Calculated with PBEsol in VASP, the defect formation energy and maximum shift of a host atom of 12 point defects in crystals that contain carbon are summarized in the following table.

```
crystal,crystal structure,defect,defect formation energy (eV),max. shift of a host atom (Å)
Si3SnC4,P3m1,"C vacancy (site 2 of 4), cell of 31 atoms",0.11,0.121
TaSiC2,R3m,"Ta vacancy, cell of 27 atoms",3.78,0.082
Ti5AlSiC3,R3m,"Al-on-Si antisite, cell of 40 atoms",0.60,0.054
Zr2Hf2CN3,Imm2,"Hf vacancy (next to 2 C and 4 N), cell of 31 atoms",4.85,0.134
HfTiC2,R-3m,"Ti vacancy, cell of 27 atoms",9.32,0.102
ScAlCO,P6_3mc,"H interstitial, cell of 33 atoms",0.87,0.116
SiSnC,P3m1,"Sn-on-Si antisite (3-fold site), cell of 24 atoms",1.22,0.180
Si15C,Amm2,"Si vacancy (site 7 of 11), cell of 31 atoms",3.02,0.624
Sc4CCl4O,–,"C-on-Cl antisite (site 1 of 2), sheet, cell of 20 atoms",5.45,0.169
Ta4ZnSiC2,P-6m2,"Ta interstitial, cell of 33 atoms",0.64,1.856
Zr2CO,P4/mmm,"O interstitial, cell of 33 atoms",-1.52,0.436
Al2TeC,R3m,"Al vacancy (4-fold site), cell of 27 atoms",1.92,0.248
```

No clear relation between defect formation energy and maximum shift of a host atom is apparent in this table. Of all entries, the Ti vacancy in HfTiC2 has the highest defect formation energy (9.32 eV) and the O interstitial in Zr2CO the lowest (−1.52 eV).